# Minimum direct gap and mean nearest-neighbour distance of single layers

The numbers in this table are calculated, not measured: minimum direct gap and mean nearest-neighbour distance for 9 single layers, from rev-vdW-DF2 runs in VASP 6.6.1.

```
crystal     minimum direct gap (eV)  mean nearest-neighbour distance (Å)
La2GeI2                       0.397                                 3.16
SnSb2Te2S2                    0.498                                 2.89
InGeSbSe4                     0.552                                 2.74
Sc2GeSe4                      0.786                                 2.63
Sc2SnSe4                      0.811                                 2.68
ZrSnS4                        0.818                                 2.57
In3Se2S                       1.654                                 2.62
Ga2InSe3                      1.722                                 2.52
CdCl2                         3.837                                 2.66
```

La2GeI2 comes out with the largest mean nearest-neighbour distance, 3.16 Å. The smallest mean nearest-neighbour distance belongs to Ga2InSe3, at 2.52 Å. On the whole, crystals with a larger mean nearest-neighbour distance have a smaller minimum direct gap, though not every pair follows this.

Not every pair follows it. For CdCl2 the mean nearest-neighbour distance is 2.66 Å and for ZrSnS4 it is 2.57 Å, but the minimum direct gap of CdCl2 (3.837 eV) is larger than that of ZrSnS4 (0.818 eV). Sc2SnSe4 and CdCl2 have nearly the same mean nearest-neighbour distance (2.68 Å and 2.66 Å) but clearly different minimum direct gaps: 0.811 eV and 3.837 eV.